Here are 7 crystals of space group P-42_1m. The columns show lattice parameter a and bulk modulus. These are calculated values. The method is rigid-ion Morse, and the program is LAMMPS. The mean atomic mass comes straight from the chemical formula. It is not part of the calculations.

```
crystal	a (Å)	mean atomic mass (u)	bulk modulus (GPa)
Ti2Sn3O10	4.69	40.8	215.4
SiGeO4	4.35	27.5	289.6
TiSiO4	4.42	23.3	258.6
GeSnO4	4.59	42.6	244.0
ZrGeO4	4.65	38.0	265.9
TiSnO4	4.67	38.4	219.6
SnSiO4	4.51	35.1	249.7
```

Compare the lattice parameter a with the bulk modulus. Crystals with a larger lattice parameter a mostly have a lower bulk modulus. This is a tendency, not a rule. An exception is ZrGeO4 compared with SnSiO4. Its lattice parameter a is larger: 4.65 Å versus 4.51 Å. Its bulk modulus is higher: 265.9 GPa versus 249.7 GPa. Among these crystals, SiGeO4 has the highest bulk modulus. Ti2Sn3O10 has the lowest one. Split the table into two groups. The 4 crystals that contain tin have a mean bulk modulus of 232.2 GPa. The rest average 271.4 GPa.